Crystals that contain antimony: estimated Vickers hardness and mean nearest-neighbour distance

This table holds the estimated Vickers hardness and mean nearest-neighbour distance of 14 crystals that contain antimony. The numbers come from PET-MAD-S 1.6+D3(BJ) calculations run in UPET 0.3.1.

```
crystal,structure,estimated Vickers hardness (GPa),mean nearest-neighbour distance (Å)
In4SbAs3,P-43m,3.39,2.6622
In2SbP,R3m,3.58,2.6307
Al2GaIn2Sb5,Imm2,3.64,2.6784
In10SbAsP8,Pm,4.18,2.5562
Ga3In3Sb2As2P2,Pmm2,4.59,2.5101
Al2In2SbP3,Amm2,4.80,2.4583
Al2SbAs,R3m,4.83,2.5109
Al4SbAs3,Amm2,5.42,2.4783
Al4SbAs3,P-43m,5.57,2.4892
Al5SbAs3P,R3m,5.67,2.4436
Ga4SbAs3,Amm2,5.72,2.4667
Ga3SbAsP,P3m1,5.84,2.4281
Al6SbAs4P,C222,5.89,2.4387
Ga4SbAsP2,I-4,6.42,2.4030
```

- As a rule, a larger mean nearest-neighbour distance comes with a lower estimated Vickers hardness. There may be exceptions.
- Compare Al4SbAs3 (P-43m) (mean nearest-neighbour distance 2.4892 Å, estimated Vickers hardness 5.57 GPa) with Al2In2SbP3 (mean nearest-neighbour distance 2.4583 Å, estimated Vickers hardness 4.80 GPa). Al4SbAs3 (P-43m) has the larger mean nearest-neighbour distance, yet the higher estimated Vickers hardness.
- Al2GaIn2Sb5 has the largest mean nearest-neighbour distance in the table, with 2.6784 Å. Ga4SbAsP2 has the smallest mean nearest-neighbour distance, with 2.4030 Å.